The table below lists the density and volume per atom of 10 crystals of space group Cmcm, calculated with PBEsol in VASP 6.6.1. No calculation was needed for the mean atomic mass, which followed from the formula.

```
crystal  density (g/cm³)  volume per atom (Å³)  mean atomic mass (u)
GaAs                6.10                 19.69                 72.32
SnS                 5.45                 22.96                 75.38
Ge                  6.57                 18.36                 72.63
Pt3Ge2             15.18                 15.98                146.10
Cs                  2.04                108.31                132.91
Bi                 10.48                 33.12                208.98
Tl                 11.80                 28.77                204.38
CuO2                5.77                  9.17                 31.85
BeS                 2.21                 15.43                 20.54
CaIrO3              8.32                 11.19                 56.06
```

A higher mean atomic mass mostly went together with a larger volume per atom. Pt3Ge2 and GaAs went against this trend. Pt3Ge2 had the higher mean atomic mass of the two (146.10 u against 72.32 u), yet its volume per atom was smaller: 15.98 Å³ against 19.69 Å³. Another departure from the tendency was recorded for Tl against Cs. Although Tl had the higher mean atomic mass of the two (204.38 u versus 132.91 u), its volume per atom was smaller than that of Cs (28.77 Å³ versus 108.31 Å³). The upper end of the volume per atom range was 108.31 Å³, for Cs. The lower end was 9.17 Å³, for CuO2.